## Band gap and electron affinity of films that contain indium

Below are band gap and electron affinity for 8 films that contain indium. All numbers come from PBEsol calculations run in VASP.

\begin{tabular}{lrrrr}
\hline
crystal & crystal structure & film & band gap (eV) & electron affinity (eV) \\
\hline
In2O3(110) & C2/m & 6.4 Å & 1.285 & 5.491 \\
GaInO3(100) & C2/m & 6.4 Å & 1.971 & 4.839 \\
Ga5In2N7(110) & – & 11 Å, In at the surface & 0.212 & 4.528 \\
Ga4InAs5(100) & I-4 & 13.7 Å & 0.719 & 4.249 \\
Al2Ga2InAs5(100) & I-4m2 & 8.1 Å & 0.871 & 4.147 \\
AlIn4As5(100) & I-4m2 & 8.5 Å & 0.935 & 4.032 \\
InB2P3(100) & Imm2 & 3.4 Å & 1.479 & 4.008 \\
InTlTe2(101) & I4/mcm & 8.1 Å & 0.824 & 3.971 \\
\hline
\end{tabular}

At 1.971 eV, the band gap of GaInO3(100) is the largest in the set, while Ga5In2N7(110) sits at the bottom with 0.212 eV. The band gap and the electron affinity do not follow each other in any clear way here.